**Point defects in crystals that contain cadmium compared by maximum gap near the Fermi level, change in volume per atom and distance to the site's neighbours**

The table below lists 10 point defects in crystals that contain cadmium with their maximum gap near the Fermi level, change in volume per atom and distance to the site's neighbours, all calculated with PBEsol in SIESTA.

| crystal | crystal structure | defect | max. gap near the Fermi level (eV) | change in volume (%) | mean distance to neighbours (Å) |
|---|---|---|---|---|---|
| CdS | zinc blende | Te-doped, cell of 32 atoms | 1.066 | 2.038 | 2.772 |
| CdP2 | Pna2_1 | 12.5% Au | 1.280 | -1.579 | 2.450 |
| Zn5CdTe6 | Cm | 10% Li | 1.386 | -0.312 | 2.637 |
| Cd2TeSe | P-4m2 | P-doped, cell of 32 atoms | 0.536 | -1.038 | 2.488 |
| CdSnF6 | R-3 | Ga-doped, cell of 32 atoms | 2.939 | -2.397 | 1.959 |
| ZnCdTe2 | R3m | 6.25% I | 0.678 | 2.189 | 2.968 |
| Cd3HgS4 | Amm2 | Al-doped, cell of 32 atoms | 0.829 | -0.427 | 2.309 |
| RbScCdN2 | P-4m2 | 25% Ti | 0.496 | 0.422 | 2.039 |
| ZnCd2Te3 | P3m1 | Hg-doped, cell of 24 atoms | 0.619 | 0.161 | 2.806 |
| Cs2CdSe2O6 | R-3m | Zn-doped, cell of 44 atoms | 3.668 | -1.753 | 2.170 |

The largest change in volume per atom in the table belongs to ZnCdTe2 with 6.25% I (2.189 %), and the smallest to Ga-doped CdSnF6 (-2.397 %). Crystals with a larger change in volume per atom tend to have a larger distance to the site's neighbours as well, though not in every case. For RbScCdN2 with 25% Ti against P-doped Cd2TeSe it works the other way: the larger change in volume per atom belongs to RbScCdN2 with 25% Ti (0.422 % against -1.038 %), but the distance to the site's neighbours of RbScCdN2 with 25% Ti is smaller (2.039 Å against 2.488 Å). Among the 3 crystals that contain zinc, the mean change in volume per atom comes to 0.679 %. The other crystals reach a mean of -0.676 %.